In this experiment the maximum zone-centre phonon frequency without LO shift, Poisson's ratio, elastic constant C33 and lattice parameter c of 7 crystals of space group I4/m that contain nitrogen were computed with SevenNet-l3i5, and SevenNet was used for all runs. The table collects the results.

| crystal | max. phonon at Γ, no LO shift (cm⁻¹) | Poisson's ratio | C33 (GPa) | c (Å) |
|---|---|---|---|---|
| V4CrN5 | 686.8 | 0.40 | 527.84 | 4.1330 |
| Ta4VN5 | 592.1 | 0.40 | 558.73 | 4.3642 |
| Nb4VN5 | 558.9 | 0.38 | 516.49 | 4.3842 |
| Ti4CrN5 | 549.3 | 0.31 | 448.00 | 4.2346 |
| VW4N5 | 541.6 | 0.42 | 465.99 | 4.0840 |
| Zr4CrN5 | 493.3 | 0.31 | 435.18 | 4.5639 |
| Hf4CrN5 | 456.0 | 0.36 | 451.41 | 4.4670 |

The highest maximum zone-centre phonon frequency without LO shift in this set belongs to V4CrN5 (686.8 cm⁻¹) and the lowest to Hf4CrN5 (456.0 cm⁻¹). Crystals with a higher maximum zone-centre phonon frequency without LO shift tend to have a higher elastic constant C33 as well.

V4CrN5 and Ta4VN5 go against this tendency: V4CrN5 has the higher maximum zone-centre phonon frequency without LO shift (686.8 cm⁻¹ against 592.1 cm⁻¹), yet its elastic constant C33 is lower, 527.84 GPa against 558.73 GPa. Moving one element down its group gives the series Ti4CrN5 549.3 cm⁻¹, Zr4CrN5 493.3 cm⁻¹, Hf4CrN5 456.0 cm⁻¹, and the maximum zone-centre phonon frequency without LO shift falls throughout.